The following table gives calculated values for 18 point defects in crystals that contain zirconium. The maximum shift of a host atom and outward shift of the neighbours were computed with SevenNet-0, and all runs were performed with SevenNet 0.13.0.

| crystal | crystal structure | defect | max. shift of a host atom (Å) | mean outward shift of neighbours (Å) |
|---|---|---|---|---|
| ZrHfTaS6 | – | S vacancy (next to 1 Hf and 2 Ta), sheet, cell of 26 atoms | 0.53 | 0.41 |
| ZrHf4N5 | R3m | Hf vacancy (site 1 of 4), cell of 29 atoms | 0.46 | 0.33 |
| ZrHfO4 | I4_1/a | Zr vacancy, cell of 23 atoms | 0.57 | 0.29 |
| ZrHfGe2O8 | I-4 | Ge vacancy (site 1 of 2), cell of 23 atoms | 0.21 | 0.19 |
| ZrHfTi2O8 | I-4 | Zr-on-Ti antisite (site 2 of 2), cell of 24 atoms | 0.18 | 0.16 |
| Zr3TiC4 | Pm-3m | C vacancy (next to 6 Zr), cell of 31 atoms | 0.08 | 0.08 |
| Zr2Hf3N5 | R-3m | Zr vacancy, cell of 29 atoms | 0.10 | 0.08 |
| Zr3CN | R32 | C vacancy, cell of 29 atoms | 0.11 | 0.07 |
| Ba3ZrSnO7 | I4mm | Ba vacancy (site 1 of 3), cell of 23 atoms | 0.13 | 0.06 |
| Ba2ZrTiO6 | Fm-3m | Ba vacancy, cell of 29 atoms | 0.08 | 0.05 |
| Zr4Co7Ge6 | Im-3m | Co vacancy (6-fold site), cell of 33 atoms | 0.03 | 0.03 |
| Zr3CN2 | P-3m1 | C-on-N antisite, cell of 24 atoms | 0.03 | -0.01 |
| ZrHfW4 | F-43m | W vacancy, cell of 23 atoms | 0.06 | -0.05 |
| ZrHf3O8 | I-42m | O vacancy (10-fold site), cell of 23 atoms | 0.20 | -0.05 |
| Zr6Al2Fe | P-62m | Fe-on-Al antisite, cell of 27 atoms | 0.36 | -0.06 |
| ZrCuSiAs | P4/nmm | As vacancy, cell of 31 atoms | 0.13 | -0.06 |
| Zr3NbO8 | Pmm2 | O vacancy (site 3 of 6), cell of 23 atoms | 0.38 | -0.08 |
| ZrHf2TiO8 | I-42m | Ti-on-Hf antisite, cell of 24 atoms | 0.25 | -0.17 |

No clear relation between outward shift of the neighbours and maximum shift of a host atom is apparent in this table. For the 3 entries that contain carbon, the mean maximum shift of a host atom amounts to 0.07 Å, as against 0.24 Å for the remainder.